**Distance to the site's neighbours and change in volume per atom for a set of arsenic-doped crystals**

This table contains the distance to the site's neighbours and change in volume per atom of 10 arsenic-doped crystals. All values were obtained from calculations with r2SCAN+D3(BJ) in VASP.

| crystal | crystal structure | defect | mean distance to neighbours (Å) | change in volume (%) |
|---|---|---|---|---|
| WMo3Se5S3 | P3m1 | As-doped, cell of 36 atoms | 2.53 | -0.09 |
| Al2TeSe | P6_3mc | As-doped, cell of 32 atoms | 2.44 | -1.18 |
| TaMoS4 | P-6m2 | As-doped, cell of 24 atoms | 2.53 | 0.34 |
| Ga2TeSe | P-6m2 | As-doped, cell of 32 atoms | 2.40 | -2.63 |
| W4TeSe4S3 | P3m1 | As-doped, cell of 36 atoms | 2.52 | -0.25 |
| Ga3InS4 | P3m1 | As-doped, cell of 32 atoms | 2.38 | 0.10 |
| PtSnSe2S2 | P3m1 | As-doped, cell of 36 atoms | 2.44 | -1.22 |
| GaIn3TeSe3 | P3m1 | As-doped, cell of 32 atoms | 2.47 | -0.99 |
| BiSbTe2Se | R3m | As-doped, cell of 30 atoms | 2.78 | -1.03 |
| Sb2S3 | C2/m | As-doped, cell of 30 atoms | 2.68 | -2.47 |

No clear connection between the distance to the site's neighbours and the change in volume per atom can be discerned in these data. Among these crystals, the change in volume per atom is largest for As-doped TaMoS4 (0.34 %) and smallest for As-doped Ga2TeSe (-2.63 %).